For 6 crystals of four elements, the Debye temperature, shear modulus, c-axis lattice thermal conductivity at 300 K and elastic constant C13 were calculated in UPET 0.3.1 at the PET-OMat-S level and are listed below.

| crystal | structure | elastic Debye temperature (K) | shear modulus (GPa) | c-axis lattice thermal conductivity at 300 K (W/(m K)) | C13 (GPa) |
|---|---|---|---|---|---|
| Mg2ZnCdO4 | P3m1 | 410.0 | 38.14 | 8 | 84 |
| AlGa2In2P5 | I-4m2 | 364.2 | 38.96 | 20 | 52 |
| AlGaBP3 | P3m1 | 543.0 | 57.45 | 20 | 51 |
| MgCdSeS | P3m1 | 232.3 | 16.66 | 9 | 33 |
| Al4CdAs4Se | R3m | 328.8 | 33.71 | 5 | 32 |
| NaLi2LaP2 | P-3m1 | 423.9 | 41.07 | 1 | 24 |

At the top of the Debye temperature range sits AlGaBP3 with 543.0 K. At the bottom is MgCdSeS with 232.3 K. Shear modulus and Debye temperature tend to rise together here, with some exceptions. Against the tendency, AlGa2In2P5 shows a higher shear modulus than Mg2ZnCdO4 (38.96 GPa vs. 38.14 GPa), while its Debye temperature is lower (364.2 K vs. 410.0 K). Of the crystals in the table, 3 contain cadmium. Their mean Debye temperature is 323.7 K, compared with 443.7 K for the remainder.